Each row gives one of 16 crystals of space group P4/mmm, with the maximum zone-centre phonon frequency without LO shift and bulk modulus calculated with PET-OMat-S in UPET 0.3.1.

```
crystal    max. phonon at Γ, no LO shift (cm⁻¹)  bulk modulus (GPa)
Cs2GePbI6                                110.01               16.86
LuIn2Pt                                  155.13               86.62
Cs2TlAuI6                                156.72               12.20
PdPtW6                                   191.74              255.69
AgMo                                     197.98              162.55
MnCu3                                    248.80              113.62
TiTaCo6                                  272.47              209.35
Ti3AlCu2                                 313.76              116.87
HgRu2Si                                  315.46              170.18
TaVP2                                    344.74              167.13
ZrMoN2                                   474.28              272.13
CsBe4P3                                  581.47               51.47
Mg6Zn2CN                                 587.06               68.17
K3VBi2O9                                 619.18               73.00
Ga3Ni9C                                  675.60              181.91
Sr2ZnOsO6                                685.50              115.71
```

Sorting the table by maximum zone-centre phonon frequency without LO shift leaves the bulk modulus without a clear pattern. The bulk modulus ranges from 12.20 GPa for Cs2TlAuI6 to 272.13 GPa for ZrMoN2.